**Numerical results for crystals of space group P-42m that contain arsenic: mean nearest-neighbour distance and lattice parameter c**

For 6 crystals of space group P-42m that contain arsenic, the mean nearest-neighbour distance and lattice parameter c were calculated with PBE, using CP2K, and are listed below.

| crystal | mean nearest-neighbour distance (Å) | c (Å) |
|---|---|---|
| AlGa2AsN4 | 1.97 | 4.62 |
| Ga4SbAs2P | 2.48 | 5.82 |
| MgZn5As4 | 2.59 | 5.93 |
| In4Sb2AsP | 2.71 | 6.39 |
| MgCd5As4 | 2.78 | 6.44 |
| MgSn5As4 | 2.89 | 6.97 |

The lattice parameter c ranges from 4.62 Å for AlGa2AsN4 to 6.97 Å for MgSn5As4. Ranking the crystals by mean nearest-neighbour distance gives the same sequence as ranking them by lattice parameter c, with no exception. The 3 crystals that contain magnesium have a mean lattice parameter c of 6.45 Å, the others a mean of 5.61 Å.